# Crystals that contain magnesium: density, elastic constant C44, elastic constant C13 and elastic constant C33

The values below are calculated with MACE-MPA-0 in MACE 0.3.16 and cover the density, elastic constant C44, elastic constant C13 and elastic constant C33 of 8 crystals that contain magnesium.

| crystal | density (g/cm³) | C44 (GPa) | C13 (GPa) | C33 (GPa) |
|---|---|---|---|---|
| Mg4CuO5 (I4/m) | 4.1 | 111.3 | 111 | 248.20 |
| MgPbO3 (R3c) | 7.4 | 64.4 | 74 | 181.27 |
| MgSnPbS3 (P3m1) | 5.3 | 36.7 | 44 | 94.83 |
| MgZnSe2 (P6_3mc) | 4.0 | 17.3 | 31 | 88.12 |
| MgSe (wurtzite) | 3.2 | 16.9 | 33 | 74.45 |
| Mg2Pd (P6_222) | 4.4 | 16.0 | 39 | 120.61 |
| MgZn2Cd2S5 (R3m) | 3.9 | 15.6 | 36 | 105.77 |
| MgHgO2 (P3m1) | 7.1 | 9.6 | 60 | 192.93 |

MgPbO3 has the highest density in the table (7.4 g/cm³), and MgSe has the lowest density (3.2 g/cm³). Crystals with a higher density tend to have a higher elastic constant C13 as well, although the trend is not strict. The tendency does not hold for MgSnPbS3 and Mg4CuO5. With a density of 5.3 g/cm³, MgSnPbS3 exceeds Mg4CuO5 (4.1 g/cm³) in this respect, but its elastic constant C13 of 44 GPa is lower than that of Mg4CuO5, which is 111 GPa.